## Lattice parameter a and lattice thermal conductivity at 300 K of crystals of space group Fm-3m that contain oxygen

The following table holds 10 crystals of space group Fm-3m that contain oxygen. For each of them the lattice parameter a and lattice thermal conductivity at 300 K were calculated with PET-OMAD-S, and the program used was UPET.

```
crystal      a (Å)  lattice thermal conductivity at 300 K (W/(m K))
Ba2ZnMoO6   8.0762                                                3
Ba2ZnWO6    8.0971                                                4
Ba2TiSnO6   8.1004                                                6
Ba2HfTiO6   8.1208                                                7
Ba2ZrTiO6   8.1493                                                6
Ba2ZnTeO6   8.1803                                                3
Sr6TiO8     9.9547                                                4
Sr6HfO8    10.0617                                                4
Sr6ZrO8    10.0742                                                4
Sr6SnO8    10.0745                                                5
```

The lattice parameter a ranges from 8.0762 Å for Ba2ZnMoO6 up to 10.0745 Å for Sr6SnO8. For these crystals, the lattice parameter a does not rise or fall in any regular way with the lattice thermal conductivity at 300 K.

In Sr6TiO8 9.9547 Å, Sr6ZrO8 10.0742 Å, Sr6HfO8 10.0617 Å, one element moves down its group, but the lattice parameter a does not follow a steady rise or fall. If we take the 4 crystals that contain strontium, their lattice parameter a averages 10.0413 Å. For the rest of the table the average is 8.1207 Å.